Computed ionisation energy and mean nearest-neighbour distance for films with (11-20) faces

Each row holds one of 10 films with (11-20) faces, together with its ionisation energy and mean nearest-neighbour distance. The values come from PBEsol calculations run in the unnamed plane-wave code.

| crystal | crystal structure | film | ionisation energy (eV) | mean nearest-neighbour distance (Å) |
|---|---|---|---|---|
| Si9C(11-20) | R3m | 3.7 Å | 5.189 | 2.1374 |
| Mg2ZnO3(11-20) | P-3m1 | 9.0 Å | 4.810 | 2.0316 |
| Li2SnN2(11-20) | P-3m1 | 9.8 Å | 4.386 | 2.0568 |
| MgZnHgTe3(11-20) | P3m1 | 9.0 Å | 5.292 | 2.6734 |
| KSrCO3F(11-20) | P-6m2 | 10.5 Å | 5.508 | 1.8194 |
| CuSiAsS(11-20) | R3m | 3.8 Å | 5.336 | 2.1791 |
| Al2GaAs3(11-20) | P3m1 | 10.0 Å | 5.213 | 2.4379 |
| MgZnO2(11-20) | R3m | 6.5 Å | 5.547 | 1.9017 |
| KClO3(11-20) | R3m | 17.1 Å | 6.388 | 1.7587 |
| Na3I2Br(11-20) | P-6m2 | 6.5 Å | 5.909 | 2.9530 |

In this table, mean nearest-neighbour distance and ionisation energy show no clear relation.